## Computed volume per atom, elastic constant C33 and elastic constant C11 for a set of crystals of space group I4_1/amd that contain oxygen

The table lists 14 crystals of space group I4_1/amd that contain oxygen with their volume per atom, elastic constant C33 and elastic constant C11, calculated with MACE-MPA-0 in MACE.

```
crystal  volume per atom (Å³)  C33 (GPa)  C11 (GPa)
TaBO4                    9.03     636.75      503.0
TaGaO4                  11.33     455.30      443.1
HfGeO4                  11.86     429.73      337.7
ScNO4                    9.99     410.50       94.1
TaAlO4                  10.96     390.21      463.5
ThSiO4                  13.78     386.12      272.3
ScAsO4                  12.12     328.39      221.4
LaAsO4                  15.41     264.13      176.4
YSbO4                   15.17     252.99      189.7
LuNbO4                  14.39     223.28      229.5
NaLuO2                  13.00     110.63      222.7
MgWO4                   13.37      95.82       53.9
NaLaO2                  16.59      91.81      157.4
NaReO4                  17.53      44.60       38.6
```

A higher elastic constant C11 tends to go with a higher elastic constant C33, though not in every case. Against the tendency, the elastic constant C33 of LuNbO4 is lower than that of ScNO4 (223.28 GPa against 410.50 GPa), although LuNbO4 has the higher elastic constant C11 (229.5 GPa against 94.1 GPa). The tendency is also not followed by NaLuO2 when compared with LaAsO4. Although a higher elastic constant C11 is recorded for NaLuO2 (222.7 GPa, against 176.4 GPa for LaAsO4), its elastic constant C33 of 110.63 GPa is lower than that of LaAsO4, which is 264.13 GPa.